## Calculated surface energy and electron affinity of films that contain bromine

Calculations with r2SCAN in VASP gave the surface energy and electron affinity shown here. The set covers 10 films that contain bromine.

```
crystal            crystal structure    film  surface energy (J/m²)  electron affinity (eV)
K2HBrO(100)                   P2_1/m  19.0 Å                   0.22                    0.66
Cs2ScCoBr6(10-10)              P-3m1   6.6 Å                   0.12                    2.31
CsCdBr3(10-10)              P6_3/mmc  19.8 Å                   0.10                    2.43
KSn2AsBr2(11-20)               P-6m2   8.3 Å                   0.22                    3.45
Cs2SeBr6(111)                  Fm-3m  18.5 Å                   0.09                    4.25
AgBr(110)                  rock salt  14.0 Å                   0.36                    4.43
Rb2SiI5Br(100)                  I4mm   3.9 Å                   0.11                    4.48
Cs2PtBr6(110)                  Fm-3m   7.8 Å                   0.12                    4.78
CsAuBr3(100)                  I4/mmm  15.3 Å                   0.14                    5.25
Rb2CuBr2Cl2(001)                Cmce   7.1 Å                   0.15                    5.34
```

No clear trend links the electron affinity to the surface energy here. The surface energy is highest for AgBr(110) and lowest for Cs2SeBr6(111). The two values are 0.36 J/m² and 0.09 J/m². Among the 5 crystals that contain caesium, the mean surface energy is 0.11 J/m². Among the others it is 0.21 J/m².